### Calculated defect formation energy, maximum atomic spin moment and maximum shift of a host atom for point defects in crystals that contain aluminium

Here are calculated values for 7 point defects in crystals that contain aluminium, covering defect formation energy, maximum atomic spin moment and maximum shift of a host atom, obtained with PBE using VASP.

```
crystal     crystal structure                                              defect  defect formation energy (eV)  max. spin moment of an atom (μB)  max. shift of a host atom (Å)
Al2Ga3InN6                 Cm                    N interstitial, cell of 25 atoms                          3.90                              0.40                           0.64
MnAlAu2               Heusler                 Au-on-Al antisite, cell of 32 atoms                          0.73                              3.81                           0.11
Al2InAs2P                Imm2  Al-on-As antisite (next to 4 Al), cell of 30 atoms                          3.65                              0.14                           0.11
ScAlN2                  P-4m2                        Sc vacancy, cell of 31 atoms                          8.47                              0.42                           0.24
Lu2Al3Fe                 R-3m                        Lu vacancy, cell of 23 atoms                          2.21                              2.08                           0.21
Al2GaN3                  P3m1          Al vacancy (site 2 of 4), cell of 47 atoms                          8.75                              0.45                           0.22
AlInO3                   C2/m                        Al vacancy, cell of 29 atoms                         12.02                              0.59                           0.33
```

- As a rough rule in this table, the maximum shift of a host atom is larger for crystals whose defect formation energy is higher, although not every pair follows it.
- The trend breaks for the Al vacancy in Al2GaN3 relative to the N interstitial in Al2Ga3InN6, where a higher defect formation energy (8.75 eV rather than 3.90 eV) comes with a maximum shift of a host atom that is smaller, namely 0.22 Å rather than 0.64 Å.
- For the 3 crystals that contain nitrogen, the mean maximum shift of a host atom is 0.37 Å. The rest of the table averages 0.19 Å.

The defect energies are for neutral defects, with atoms exchanged with the pure elements.